# Calculated band gap and minimum optical phonon frequency of crystals of space group P-43m

This table reports calculated band gap and minimum optical phonon frequency for 9 crystals of space group P-43m. The calculations were made with GFN1-xTB in tblite.

| crystal | band gap (eV) | min. optical phonon at Γ (cm⁻¹) |
|---|---|---|
| B4PN3 | 4.79 | 457 |
| B4AsN3 | 3.79 | 366 |
| InB3N4 | 3.83 | 252 |
| GaB3P4 | 0.16 | 132 |
| Si3Ge5 | 0.24 | 70 |
| Ge7Sn | 0.00 | 52 |
| CuAg3Cl4 | 1.87 | 44 |
| TaSi3Ge4 | 0.00 | 43 |
| InB3P4 | 0.00 | -32 |

A larger band gap usually goes together with a higher minimum optical phonon frequency in this table. CuAg3Cl4 does not fit this tendency: its band gap is larger than that of GaB3P4 (1.87 eV against 0.16 eV), yet its minimum optical phonon frequency is lower (44 cm⁻¹ against 132 cm⁻¹). The mean band gap is 4.14 eV for the 3 crystals that contain nitrogen and 0.38 eV for the others.

In the table below, a negative phonon frequency stands for an imaginary frequency. I take any such value to mean that the structure is not stable in this form.